Below, 10 crystals of space group I4/mmm are compared by their elastic constant C44, band gap and bulk modulus, each calculated with PBE as implemented in Quantum ESPRESSO.

| crystal | C44 (GPa) | band gap (eV) | bulk modulus (GPa) |
|---|---|---|---|
| Sc2AlN3 | 179 | 0.315 | 202.9 |
| Sc2GaN3 | 152 | 0.481 | 194.2 |
| Sc2InN3 | 134 | 0.579 | 183.6 |
| Pb3SeS2 | 18 | 0.435 | 50.4 |
| TiH2 | 17 | 0.000 | 140.4 |
| Li4AgCl5 | 15 | 1.825 | 32.4 |
| Cs2CdF4 | 9 | 4.014 | 30.6 |
| Cs2CdCl2F2 | 5 | 3.413 | 20.0 |
| Cs2CdCl4 | 5 | 3.113 | 16.4 |
| Sc2SeO2 | 3 | 1.156 | 98.7 |

Among these crystals, Sc2AlN3 has the highest bulk modulus at 202.9 GPa, while Cs2CdCl4 has the lowest at 16.4 GPa. There is a general trend for the bulk modulus to be higher where the elastic constant C44 is higher. Not every crystal follows this pattern. Compare Cs2CdF4 and Sc2SeO2, whose elastic constant C44 values are 9 GPa and 3 GPa, respectively. Although the elastic constant C44 of Cs2CdF4 is higher, its bulk modulus (30.6 GPa) is lower than that of Sc2SeO2 (98.7 GPa).